### Point defects in crystals that contain silicon: substitution energy, distance to the site's neighbours and change in volume per atom

We consider 8 point defects in crystals that contain silicon. Their substitution energy, distance to the site's neighbours and change in volume per atom were calculated with MACE at the MACE-MPA-0 level and are listed below.

```json
[
  {"crystal": "WSi2", "crystal structure": "I4/mmm", "defect": "Ta-doped, −0.5% biaxial strain in the (001) plane, cell of 27 atoms", "substitution energy (eV)": -0.1, "mean distance to neighbours (Å)": 2.6282, "change in volume (%)": 0.4},
  {"crystal": "TiFe4Si3", "crystal structure": "P4/mmm", "defect": "Sb-doped, cell of 32 atoms", "substitution energy (eV)": 2.9, "mean distance to neighbours (Å)": 2.4783, "change in volume (%)": 2.8},
  {"crystal": "SiGe2", "crystal structure": "Imma", "defect": "Al-doped, cell of 30 atoms", "substitution energy (eV)": 0.2, "mean distance to neighbours (Å)": 2.4704, "change in volume (%)": 0.4},
  {"crystal": "Ti3SiC2", "crystal structure": "P6_3/mmc", "defect": "N-doped, cell of 48 atoms", "substitution energy (eV)": -1.8, "mean distance to neighbours (Å)": 2.1304, "change in volume (%)": -0.1},
  {"crystal": "CdSiTeC", "crystal structure": "R3m", "defect": "Al-doped, cell of 28 atoms", "substitution energy (eV)": -2.3, "mean distance to neighbours (Å)": 1.9869, "change in volume (%)": -2.1},
  {"crystal": "SnSiO4", "crystal structure": "P-42_1m", "defect": "Ti-doped, cell of 24 atoms", "substitution energy (eV)": -4.2, "mean distance to neighbours (Å)": 1.9760, "change in volume (%)": -2.2},
  {"crystal": "SiC4", "crystal structure": "R3m", "defect": "B-doped, cell of 40 atoms", "substitution energy (eV)": 0.9, "mean distance to neighbours (Å)": 1.8717, "change in volume (%)": 0.3},
  {"crystal": "Si4SnC5", "crystal structure": "P3m1", "defect": "B-doped, cell of 40 atoms", "substitution energy (eV)": 2.0, "mean distance to neighbours (Å)": 1.8236, "change in volume (%)": -1.5}
]
```

In general, a higher substitution energy goes together with a larger change in volume per atom. Compare B-doped Si4SnC5 with Ta-doped WSi2. The substitution energy is higher for B-doped Si4SnC5 (2.0 eV, against −0.1 eV), while the change in volume per atom of B-doped Si4SnC5 is smaller (−1.5 %, against 0.4 %). Sb-doped TiFe4Si3 shows the highest substitution energy in the table (2.9 eV), while the lowest belongs to Ti-doped SnSiO4 (−4.2 eV).